**Table of mean nearest-neighbour distance, density of states near the Fermi level and work function for films that contain silicon**

For each of 9 films that contain silicon, the table gives mean nearest-neighbour distance, density of states near the Fermi level and work function. Values are results of PBEsol calculations carried out with VASP.

```
crystal          crystal structure                    film  mean nearest-neighbour distance (Å)  DOS within 0.2 eV of the Fermi level (states/eV per atom)  work function (eV)
Pt2Si(100)                  I4/mmm                   3.9 Å                               2.4096                                                       0.46                 5.5
CoIrSi4(11-20)                R-3m                   3.9 Å                               2.2747                                                       0.48                 4.9
CoSi2(110)                       –  9 Å, Si at the surface                               2.2865                                                       0.54                 4.9
CoRuSiGe(001)                 P2_1                  14.1 Å                               2.3457                                                       0.67                 4.7
NiSi2(111)                fluorite                   6.2 Å                               2.3049                                                       0.44                 4.6
NbW2MoSi8(010)                Cmmm                  11.9 Å                               2.5457                                                       0.45                 4.5
WSi2(110)                   I4/mmm                   4.6 Å                               2.5328                                                       0.71                 4.5
MgAl2Si2(11-20)                  –  8 Å, Al at the surface                               2.5403                                                       0.13                 4.3
TiSi(100)                     Pnma                   9.7 Å                               2.4423                                                       0.57                 3.0
```

A larger work function mostly goes with a smaller mean nearest-neighbour distance in this set. A counterexample is NbW2MoSi8(010) against TiSi(100): its work function is larger (4.5 eV against 3.0 eV), but its mean nearest-neighbour distance of 2.5457 Å is larger than the 2.4423 Å of TiSi(100). The work function ranges from 3.0 eV for TiSi(100) to 5.5 eV for Pt2Si(100).